**Crystals of two elements: mean nearest-neighbour distance, Poisson's ratio and transverse speed of sound**

Each row is one of 11 crystals of two elements, with its calculated mean nearest-neighbour distance, Poisson's ratio and transverse speed of sound. The method was r2SCAN, and the program was GPAW 26.7.0.

```json
[
  {"crystal": "ZnO", "structure": "zinc blende", "mean nearest-neighbour distance (Å)": 1.97, "Poisson's ratio": 0.3748, "transverse speed of sound (km/s)": 2.7},
  {"crystal": "SiPb3", "structure": "P-4m2", "mean nearest-neighbour distance (Å)": 2.79, "Poisson's ratio": 0.3510, "transverse speed of sound (km/s)": 1.3},
  {"crystal": "CdTe", "structure": "zinc blende", "mean nearest-neighbour distance (Å)": 2.83, "Poisson's ratio": 0.3410, "transverse speed of sound (km/s)": 1.6},
  {"crystal": "ScRu", "structure": "CsCl type", "mean nearest-neighbour distance (Å)": 2.77, "Poisson's ratio": 0.3351, "transverse speed of sound (km/s)": 2.7},
  {"crystal": "SiGe", "structure": "rock salt", "mean nearest-neighbour distance (Å)": 2.60, "Poisson's ratio": 0.3320, "transverse speed of sound (km/s)": 2.7},
  {"crystal": "VIr", "structure": "P4/mmm", "mean nearest-neighbour distance (Å)": 2.66, "Poisson's ratio": 0.3117, "transverse speed of sound (km/s)": 2.9},
  {"crystal": "CdTe", "structure": "rock salt", "mean nearest-neighbour distance (Å)": 3.03, "Poisson's ratio": 0.3101, "transverse speed of sound (km/s)": 1.8},
  {"crystal": "GaRu", "structure": "CsCl type", "mean nearest-neighbour distance (Å)": 2.60, "Poisson's ratio": 0.3044, "transverse speed of sound (km/s)": 3.1},
  {"crystal": "ZrRu", "structure": "CsCl type", "mean nearest-neighbour distance (Å)": 2.82, "Poisson's ratio": 0.3034, "transverse speed of sound (km/s)": 3.1},
  {"crystal": "TiRu", "structure": "CsCl type", "mean nearest-neighbour distance (Å)": 2.66, "Poisson's ratio": 0.2816, "transverse speed of sound (km/s)": 3.7},
  {"crystal": "WP", "structure": "I4_1md", "mean nearest-neighbour distance (Å)": 2.46, "Poisson's ratio": 0.2807, "transverse speed of sound (km/s)": 3.3}
]
```

The Poisson's ratio of ZnO is the highest here, at 0.3748. That of WP is the lowest, at 0.2807. Sort the rows by Poisson's ratio, and the transverse speed of sound mostly falls. ZnO breaks the tendency. With 0.3748, its Poisson's ratio is higher than the 0.3410 of CdTe (zinc blende). Its transverse speed of sound of 2.7 km/s is higher than the 1.6 km/s of CdTe (zinc blende).